I calculated the minimum direct gaps of 7 crystals of two elements with rev-vdW-DF2 in VASP 6.6.1, and the table below lists the results. The crystal structures were relaxed beforehand with r2SCAN+rVV10, not with the method used here. I did not calculate the mean atomic mass. It comes from the chemical formula alone.

| crystal | structure | mean atomic mass (u) | minimum direct gap (eV) |
|---|---|---|---|
| MgS | Cmcm | 28.18 | 3.1 |
| CS2 | rutile | 25.38 | 2.8 |
| Se2C | Pa-3 | 56.65 | 2.4 |
| Se2C | rutile | 56.65 | 2.1 |
| ZnS | Cmcm | 48.72 | 2.1 |
| Te2C | rutile | 89.07 | 1.4 |
| PbS | Cmcm | 119.63 | 1.1 |

The minimum direct gap ranges from 1.1 eV for PbS to 3.1 eV for MgS. As a rule, a higher mean atomic mass goes with a smaller minimum direct gap in this table. Se2C (Pa-3) does not fit this: its mean atomic mass is higher than that of ZnS (56.65 u against 48.72 u), yet its minimum direct gap is larger (2.4 eV against 2.1 eV).